I ran r2SCAN+D3(BJ) calculations in the unnamed plane-wave code for 12 crystals that contain selenium, and the table collects the resulting minimum direct gaps. For the structures themselves, a relaxation with PBE+D3(BJ) was done first, and these calculations start from it. The mean atomic mass in the table is not a calculated result. It follows directly from the formula.

| crystal | structure | mean atomic mass (u) | minimum direct gap (eV) |
|---|---|---|---|
| WSeS | Cm | 98 | 1.54 |
| WMoSe4 | C2/m | 99 | 1.35 |
| Sn2SeS3 | P3m1 | 69 | 1.35 |
| GaIn3Se4 | Cm | 91 | 0.73 |
| Zr5Se3S7 | P3m1 | 61 | 0.91 |
| BiSbSe3 | Cm | 114 | 0.40 |
| WMo3Se8 | P-6m2 | 92 | 1.46 |
| SnSeS | P3m1 | 77 | 1.63 |
| WMoSe2S2 | Pm | 84 | 1.30 |
| Hf2Se3S3 | Pm | 86 | 0.56 |
| W2Se3S | Cm | 106 | 1.51 |
| Ga3InSe2S2 | P3m1 | 68 | 1.40 |

For these crystals, knowing the mean atomic mass does not help much in guessing the minimum direct gap.